Calculated work function and density of states near the Fermi level for films that contain cobalt

Listed below are 8 films that contain cobalt with their work function and density of states near the Fermi level, as calculated with vdW-DF-C09 in SIESTA. Structural relaxation had been carried out earlier with a different method, PBEsol.

| crystal | crystal structure | film | work function (eV) | DOS within 0.2 eV of the Fermi level (states/eV per atom) |
|---|---|---|---|---|
| Co4Ru(001) | C2/m | 5.3 Å | 4.13 | 1.58 |
| Co3Ni2Ir(10-10) | P-3m1 | 8.8 Å | 4.72 | 1.33 |
| CoPtSiGe(110) | P4mm | 4.6 Å | 5.01 | 0.83 |
| GaCoAgAu(110) | P4mm | 8.2 Å | 4.64 | 0.77 |
| CoSn2(101) | I4/mcm | 6.1 Å | 4.20 | 0.76 |
| CoCu2Ag(11-20) | P-6m2 | 7.8 Å | 4.29 | 0.73 |
| Al2CoAg(110) | P4/mmm | 8.1 Å | 4.62 | 0.48 |
| CoNiSi4(11-20) | R-3m | 7.5 Å | 4.94 | 0.38 |

Of the crystals listed, Co4Ru(001) had the highest density of states near the Fermi level, 1.58 states/eV per atom, and CoNiSi4(11-20) had the lowest density of states near the Fermi level, 0.38 states/eV per atom. No clear relation between the work function and the density of states near the Fermi level appeared in this table.